# Density of states near the Fermi level, volume per atom and density of crystals that contain niobium

Below are the density of states near the Fermi level, volume per atom and density of 10 crystals that contain niobium. None of these numbers are measured. They come from PBE calculations done in Quantum ESPRESSO 7.5. The mean atomic mass is listed for reference. It is fixed by the formula rather than computed.

```
crystal,DOS within 0.2 eV of the Fermi level (states/eV per atom),volume per atom (Å³),mean atomic mass (u),density (g/cm³)
TaNb2W2 (I4/mmm),0.85,17.22,146.89,14.16
TaNb2P3 (Immm),0.68,16.33,76.61,7.79
ZrNbSiC (R3m),0.71,15.17,56.06,6.14
HfNbN2 (P4/mmm),0.44,11.26,74.85,11.04
TiNbSiGe (Pmmm),0.61,15.99,60.37,6.27
NbAg3 (Cu3Au type),2.17,18.30,104.13,9.45
Li4NbO4 (I4/m),0.03,10.86,20.52,3.14
NbWMoSi6 (Fmm2),0.29,13.99,60.13,7.14
NbBC2 (R3m),0.09,10.30,31.93,5.15
TaNbWSi6 (I4mm),0.23,14.39,69.58,8.03
```

At the top end of the density of states near the Fermi level column sits NbAg3 with 2.17 states/eV per atom. At the bottom end sits Li4NbO4 with 0.03 states/eV per atom. On the whole, the density of states near the Fermi level rises along with the volume per atom: where the volume per atom is larger, the density of states near the Fermi level is usually higher too. The trend does not hold everywhere. TaNbWSi6 has a larger volume per atom than HfNbN2 (14.39 Å³ vs. 11.26 Å³), and still its density of states near the Fermi level (0.23 states/eV per atom) is lower than that of HfNbN2 (0.44 states/eV per atom).